Screening of crystals of four elements: formation energy and mean nearest-neighbour distance

The table below lists the formation energy and mean nearest-neighbour distance of 8 crystals of four elements, calculated with SevenNet-0 in SevenNet. Unlike the other columns, the mean atomic mass is not a result of the calculations but is obtained from the formula of each crystal.

| crystal | mean atomic mass (u) | formation energy (eV/atom) | mean nearest-neighbour distance (Å) |
|---|---|---|---|
| AlGaAg2O4 (Pc) | 47.1 | -1.5555 | 1.9488 |
| LaLuAl2O6 (Pmma) | 46.4 | -3.3149 | 1.9884 |
| ZrTaCN (R3m) | 74.5 | -1.1123 | 2.2424 |
| Co3NiSiGe (Pm) | 56.0 | -0.3695 | 2.3378 |
| AlIn4Sb2P3 (R3m) | 82.3 | -0.1812 | 2.5712 |
| Ca6SnPbO2 (Fm-3m) | 59.8 | -1.6178 | 2.6314 |
| InCuAuPd (P3m1) | 120.4 | -0.0927 | 2.6753 |
| ScGeSbTe4 (Cmme) | 107.1 | -0.4188 | 2.9630 |

In the majority of cases, the crystals of higher mean atomic mass are also those of higher formation energy. ZrTaCN and Co3NiSiGe go against this tendency. ZrTaCN has the higher mean atomic mass of the two (74.5 u against 56.0 u). Yet its formation energy is lower: -1.1123 eV/atom against -0.3695 eV/atom. With mean atomic mass values of 47.1 u and 46.4 u, AlGaAg2O4 and LaLuAl2O6 are almost indistinguishable in this respect, whereas their formation energy values, -1.5555 eV/atom and -3.3149 eV/atom, are clearly distinct.